### Formation energy and mean nearest-neighbour distance computed for a set of crystals that contain titanium

The formation energy and mean nearest-neighbour distance of 11 crystals that contain titanium were computed at the PBEsol level with GPAW. The table below collects the results. The mean atomic mass was not a result of the calculations. It followed directly from the formula.

| crystal | structure | formation energy (eV/atom) | mean nearest-neighbour distance (Å) | mean atomic mass (u) |
|---|---|---|---|---|
| CaTiN2 | I-42d | −1.4092 | 2.0371 | 28.99 |
| BaSrTi2O6 | Cm | −3.2096 | 2.0659 | 41.67 |
| Ti2V2Si3Ge | Pmmm | −0.4445 | 2.5314 | 44.31 |
| TiNb2N3 | I4/mmm | −1.4387 | 2.1307 | 45.95 |
| ZrTi3Si2Ge2 | Pm | −0.7764 | 2.5300 | 54.53 |
| TiCoCu2 | Pmmm | −0.0382 | 2.3698 | 58.47 |
| PbTiO3 | R3m | −2.3585 | 1.9932 | 60.61 |
| HfTiTaSi6 | P2 | −0.6087 | 2.5798 | 63.98 |
| TiGaSb | Fdd2 | −0.4256 | 2.7318 | 79.78 |
| Hf2TiVMo8 | P-4m2 | 0.0103 | 2.7562 | 101.95 |
| TiW4 | C2/m | −0.0718 | 2.7051 | 156.65 |

A higher formation energy generally went together with a larger mean nearest-neighbour distance. TiCoCu2 was an exception when compared with HfTiTaSi6. Its formation energy was higher, −0.0382 eV/atom against −0.6087 eV/atom, and yet its mean nearest-neighbour distance was smaller, 2.3698 Å against 2.5798 Å. Hf2TiVMo8 had the largest mean nearest-neighbour distance in the table (2.7562 Å), and PbTiO3 had the smallest mean nearest-neighbour distance (1.9932 Å).